Calculated mean nearest-neighbour distance and surface energy of films that contain iron

This table holds the mean nearest-neighbour distance and surface energy of 10 films that contain iron. All values were computed in LAMMPS 22 Jul 2025 at the MEAM level.

| crystal | crystal structure | film | mean nearest-neighbour distance (Å) | surface energy (J/m²) |
|---|---|---|---|---|
| Fe3Ni(110) | Fm-3m | 7.9 Å | 2.43 | 2.21 |
| FeNi3(111) | Cu3Au type | 6.0 Å | 2.48 | 1.92 |
| Fe4Co(110) | I4/m | 9.0 Å | 2.46 | 2.44 |
| FeCo(100) | Cmmm | 6.9 Å | 2.40 | 2.45 |
| Fe2Co(010) | Fmmm | 9.9 Å | 2.43 | 2.27 |
| Fe3Co(010) | Cmmm | 5.9 Å | 2.43 | 2.30 |
| FePt(101) | P4/mmm | 13.1 Å | 2.62 | 2.32 |
| MnFe6(100) | C2/m | 13.3 Å | 2.47 | 2.45 |
| AlFe3(110) | Fm-3m | 8.0 Å | 2.46 | 2.09 |
| Fe3Pt(111) | Cu3Au type | 4.2 Å | 2.53 | 2.31 |

Knowing the surface energy of a crystal in this set says little about its mean nearest-neighbour distance. The mean nearest-neighbour distance is largest for FePt(101) (2.62 Å) and smallest for FeCo(100) (2.40 Å).